Calculated formation energy and lattice parameter a of crystals of space group Pmmm that contain platinum

The table lists the formation energy and lattice parameter a of 10 crystals of space group Pmmm that contain platinum, calculated with SevenNet-l3i5 in SevenNet. The mean atomic mass follows directly from the formula of each crystal and is not a calculated result. Some of the crystals considered exist only on paper. Calculations of this kind do not settle whether all of them can be made.

| crystal | formation energy (eV/atom) | mean atomic mass (u) | a (Å) |
|---|---|---|---|
| Al7Co4Pt | -0.4892 | 52 | 4.1750 |
| Fe2CoPt | -0.1949 | 91 | 2.6574 |
| MnNi2Pt | -0.0913 | 92 | 2.6408 |
| Zn4Cu2AuPt | -0.2481 | 98 | 3.5743 |
| AlCuAgPt | -0.4004 | 98 | 3.6127 |
| GaCuAgPt | -0.2398 | 109 | 3.6419 |
| InCuAgPt | -0.1726 | 120 | 3.9659 |
| CoNiPtW | -0.1601 | 124 | 3.5382 |
| FeCoPt2 | -0.1490 | 126 | 2.6661 |
| CoNiPt2 | -0.1163 | 127 | 2.7098 |

On the whole, the formation energy is lower where the lattice parameter a is larger, although the tendency is not strict. One departure from this is found for InCuAgPt compared with Zn4Cu2AuPt. The lattice parameter a is larger for InCuAgPt (3.9659 Å against 3.5743 Å), but the formation energy is higher (-0.1726 eV/atom against -0.2481 eV/atom).

A further exception is found for CoNiPtW and Fe2CoPt: CoNiPtW has the larger lattice parameter a (3.5382 Å against 2.6574 Å), yet its formation energy is higher (-0.1601 eV/atom against -0.1949 eV/atom). Averaged over the 4 crystals that contain copper, the lattice parameter a is 3.6987 Å. For the remaining crystals the average is 3.0646 Å. Nearly equal values of the lattice parameter a are found for AlCuAgPt and GaCuAgPt (3.6127 Å, 3.6419 Å), but the formation energy is clearly different (-0.4004 eV/atom against -0.2398 eV/atom). At the ends of the range of the lattice parameter a stand Al7Co4Pt (4.1750 Å) and MnNi2Pt (2.6408 Å).